This entry records elastic constant C44 and Poisson's ratio for 18 crystals of space group R3 that contain oxygen. None of the values are measured: each comes from a SevenNet-l3i5 calculation in SevenNet 0.13.0.

```
crystal     C44 (GPa)  Poisson's ratio
TiFe2BiO6       16.94             0.39
Sc3AlO6         85.45             0.30
BaHfFe2O6       32.82             0.31
CaSc2TiO6       62.41             0.31
CaSc2HfO6       65.64             0.30
ScGaIn2O6       63.18             0.33
ScTiRuBiO6      33.44             0.40
ScHfTiCuO6      40.60             0.34
Ti3AlO6         62.61             0.36
Li2PbTeO6       64.89             0.24
Li2SnTeO6       87.62             0.23
MgZnSn2O6       41.72             0.32
ScGaBi2O6       44.27             0.30
LaScTiAlO6      58.31             0.32
Zn3TeO6         24.00             0.38
ScRuBi2O6       49.51             0.35
CaSc2ZrO6       64.64             0.30
GaIn2BiO6       49.37             0.34
```

On the whole, crystals with a higher Poisson's ratio have a lower elastic constant C44. The tendency is not without exceptions. It does not hold for Ti3AlO6 against BaHfFe2O6: Poisson's ratio 0.36 against 0.31, but elastic constant C44 62.61 GPa against 32.82 GPa, so the elastic constant C44 of Ti3AlO6 is higher.